This page gives calculated band gap and ionisation energy for 12 films with (10-10) faces. The calculations were done in GPAW 26.7.0 at the r2SCAN level.

\begin{tabular}{lrrrr}
\hline
crystal & crystal structure & film & band gap (eV) & ionisation energy (eV) \\
\hline
HgTe(10-10) & wurtzite & 12.0 Å & 0.7 & 5.1 \\
HgS(10-10) & wurtzite & 10.8 Å & 0.8 & 5.8 \\
SiC(10-10) & wurtzite & 13.4 Å, H-capped & 3.0 & 5.1 \\
InN(10-10) & wurtzite & 9.3 Å & 0.5 & 5.2 \\
CdS(10-10) & wurtzite & 14.3 Å & 1.7 & 6.2 \\
AlInO3(10-10) & P6\_3/mmc & 8.5 Å & 1.9 & 5.9 \\
Cs2MgCdBr6(10-10) & P-3m1 & 6.6 Å & 4.2 & 6.1 \\
BN(10-10) & wurtzite & 8.8 Å & 4.3 & 6.5 \\
InAs(10-10) & wurtzite & 3.7 Å & 1.7 & 5.3 \\
GaSb(10-10) & wurtzite & 11.2 Å & 0.7 & 4.7 \\
MgTe(10-10) & wurtzite & 4.0 Å & 3.5 & 6.1 \\
Ge(10-10) & P6\_3/mmc & 10.4 Å, H-capped & 1.0 & 4.5 \\
\hline
\end{tabular}

On the whole, the band gap and the ionisation energy go up together: a larger band gap tends to come with a higher ionisation energy. Ge(10-10) and InN(10-10) do not follow this. The band gap of Ge(10-10) is larger (1.0 eV versus 0.5 eV), but its ionisation energy of 4.5 eV is lower than the 5.2 eV of InN(10-10). The ionisation energy ranges from 4.5 eV for Ge(10-10) up to 6.5 eV for BN(10-10).